Table of mean nearest-neighbour distance, formation energy, elastic constant C12 and maximum zone-centre phonon frequency without LO shift for crystals that contain lanthanum

Mean nearest-neighbour distance, formation energy, elastic constant C12 and maximum zone-centre phonon frequency without LO shift of 9 crystals that contain lanthanum, from MACE-MPA-0 calculations in MACE.

| crystal | mean nearest-neighbour distance (Å) | formation energy (eV/atom) | C12 (GPa) | max. phonon at Γ, no LO shift (cm⁻¹) |
|---|---|---|---|---|
| LaAgBiSb (P4/nmm) | 3.1033 | −0.71 | 49.4 | 122.6 |
| La2AgIrSb2 (R3m) | 2.7994 | −0.77 | 50.7 | 138.4 |
| LaZnPd2 (P6_3/mmc) | 2.7815 | −0.77 | 62.4 | 164.7 |
| LaYSe3 (P3m1) | 2.9258 | −1.86 | 53.6 | 186.1 |
| LaGa2FePt (I-4m2) | 2.6639 | −0.60 | 41.8 | 191.9 |
| LiLaCu4Ge4 (P4mm) | 2.5735 | −0.28 | 40.0 | 219.8 |
| La2YGaO6 (R-3) | 2.1208 | −3.18 | 103.2 | 622.7 |
| LaSc2AlO6 (R3) | 2.0283 | −3.42 | 128.3 | 653.4 |
| La2ScAlO6 (R-3) | 2.0425 | −3.56 | 140.4 | 677.9 |

La2ScAlO6 has the highest elastic constant C12 (140.4 GPa), and LiLaCu4Ge4 has the lowest elastic constant C12 (40.0 GPa). Mostly, a crystal with a higher formation energy has a lower elastic constant C12.

An exception is LaZnPd2: its formation energy is higher than that of LaYSe3 (−0.77 eV/atom against −1.86 eV/atom), yet its elastic constant C12 is higher (62.4 GPa against 53.6 GPa). 3 crystals contain oxygen. Their mean elastic constant C12 is 124.0 GPa, that of the others 49.6 GPa.